Computed density and volume per atom across a set of crystals that contain sulfur

Using VASP, the density and volume per atom of the 12 crystals that contain sulfur collected in this table were computed with r2SCAN+D3(BJ). No calculation is involved in the mean atomic mass, which follows from the composition given by the formula. It should be kept in mind that such calculations do not tell whether every one of these crystals can be made. Several exist only on paper.

| crystal | density (g/cm³) | mean atomic mass (u) | volume per atom (Å³) |
|---|---|---|---|
| Cd2SO4 (P2/c) | 4.726 | 45.84 | 16.11 |
| Al6Se5S (Cm) | 3.347 | 49.07 | 24.34 |
| TiSeS (P6_3mc) | 4.252 | 52.97 | 20.69 |
| Ta2VMoS8 (Pmm2) | 5.705 | 63.77 | 18.56 |
| TaNbS4 (P1) | 5.729 | 67.02 | 19.42 |
| ZrSeS (P3m1) | 4.591 | 67.42 | 24.39 |
| NbWS4 (Pmma) | 6.000 | 67.50 | 18.68 |
| SiSbTe2S (P1) | 4.897 | 87.42 | 29.64 |
| HfPt2TeS5 (Cm) | 7.365 | 95.17 | 21.46 |
| Hf2TeSeS2 (Cm) | 6.773 | 104.61 | 25.65 |
| Sn2Te3S (Cm) | 6.016 | 108.71 | 30.01 |
| HfTaTe2S2 (P2/m) | 7.622 | 113.13 | 24.65 |

The smallest volume per atom is found for Cd2SO4 (16.11 Å³), the largest volume per atom for Sn2Te3S (30.01 Å³). In most cases, a higher mean atomic mass goes together with a larger volume per atom. Compared with Al6Se5S, NbWS4 has a higher mean atomic mass (67.50 u vs. 49.07 u) and still a smaller volume per atom (18.68 Å³ vs. 24.34 Å³), contrary to the trend. Averaged over the 5 entries that contain tellurium, the volume per atom is 26.28 Å³, whereas the remaining crystals average 20.31 Å³. For ZrSeS and NbWS4, the mean atomic mass is nearly identical (67.42 u and 67.50 u), whereas the volume per atom differs markedly (24.39 Å³ and 18.68 Å³).